The table that follows gathers 14 crystals of space group P-62m together with their elastic constant C33, elastic constant C11 and maximum zone-centre phonon frequency without LO shift. The values are not measured but calculated, with PET-OMat-S as implemented in UPET 0.3.1.

```
crystal     C33 (GPa)  C11 (GPa)  max. phonon at Γ, no LO shift (cm⁻¹)
CrNiSb            118        130                                 234.6
Co2NiPtAs2        158        151                                 291.4
YGaPt             112        154                                 194.6
Hf6Ga2Re          128        159                                 187.0
TiCrSb             89        163                                 280.8
MnPdSi            192        189                                 439.9
Pd6Si2Ge          161        213                                 332.8
Hf3As2S3          142        221                                 378.9
PdPtSi            208        268                                 385.8
TiTaSi            237        305                                 472.6
TiMoSi            244        312                                 439.4
NbCoB             361        416                                 525.0
NiReP             396        428                                 434.8
Ta5NbN6           637        512                                 672.9
```

I find that elastic constant C33 and maximum zone-centre phonon frequency without LO shift tend to rise together: where the elastic constant C33 is higher, the maximum zone-centre phonon frequency without LO shift is usually higher as well. Consider Hf6Ga2Re and TiCrSb. The elastic constant C33 is 128 GPa for Hf6Ga2Re and 89 GPa for TiCrSb, so Hf6Ga2Re has the higher elastic constant C33. Its maximum zone-centre phonon frequency without LO shift, however, is lower: 187.0 cm⁻¹, as against 280.8 cm⁻¹. I find another exception in NiReP and TiTaSi. With an elastic constant C33 of 396 GPa, NiReP exceeds TiTaSi (237 GPa), but the maximum zone-centre phonon frequency without LO shift of NiReP, 434.8 cm⁻¹, is lower than the 472.6 cm⁻¹ found for TiTaSi. The maximum zone-centre phonon frequency without LO shift ranges from 187.0 cm⁻¹ for Hf6Ga2Re to 672.9 cm⁻¹ for Ta5NbN6.